**Calculated electron affinity, ionisation energy and minimum direct gap of films that contain phosphorus**

Listed here are 14 films that contain phosphorus together with their electron affinity, ionisation energy and minimum direct gap, each value having been calculated at the HSE06 level in VASP. The atomic positions and cell shapes had been optimized beforehand with PBEsol.

| crystal | crystal structure | film | electron affinity (eV) | ionisation energy (eV) | minimum direct gap (eV) |
|---|---|---|---|---|---|
| Al5As3P2(100) | I-4m2 | 5.9 Å | 4.989 | 5.87 | 1.1 |
| BP(110) | zinc blende | 19.2 Å | 4.807 | 5.93 | 2.3 |
| B2PN(11-20) | R3m | 7.2 Å | 4.412 | 5.46 | 1.8 |
| In2AsP(11-20) | R3m | 6.3 Å | 4.372 | 5.41 | 1.4 |
| Al2InP3(010) | Imm2 | 17.8 Å | 4.307 | 5.97 | 2.4 |
| AlInAsP(11-20) | P3m1 | 6.1 Å | 4.165 | 5.89 | 2.1 |
| Mg5Si5As8P2(11-20) | – | 10 Å, P at the surface | 4.115 | 5.16 | 1.0 |
| Al2AsP(11-20) | R3m | 7.9 Å | 4.106 | 6.02 | 2.3 |
| AlGa2In2P5(010) | Imm2 | 7.9 Å | 3.911 | 5.72 | 2.3 |
| AlBP2(11-20) | R3m | 5.3 Å | 3.734 | 4.81 | 1.4 |
| GaIn2As2P(11-20) | P3m1 | 8.3 Å | 3.617 | 5.44 | 1.8 |
| MgZnPI(11-20) | P3m1 | 8.5 Å | 3.558 | 6.06 | 2.6 |
| AlIn2Sb2P(010) | Cm | 4.4 Å | 3.408 | 5.53 | 2.2 |
| Zn7Al7P5S7N2(11-20) | – | 13 Å, N at the surface | 3.163 | 5.93 | 2.8 |

The ionisation energy ranges from 4.81 eV for AlBP2(11-20) to 6.06 eV for MgZnPI(11-20). A higher ionisation energy is usually accompanied by a larger minimum direct gap in this table.

Not every pair follows the trend. Al5As3P2(100), whose ionisation energy is higher than that of GaIn2As2P(11-20) (5.87 eV versus 5.44 eV), has a minimum direct gap of 1.1 eV, which is smaller than the 1.8 eV found for GaIn2As2P(11-20). Averaged over the 3 crystals that contain boron, the ionisation energy is 5.40 eV. For the remaining crystals the average is 5.73 eV.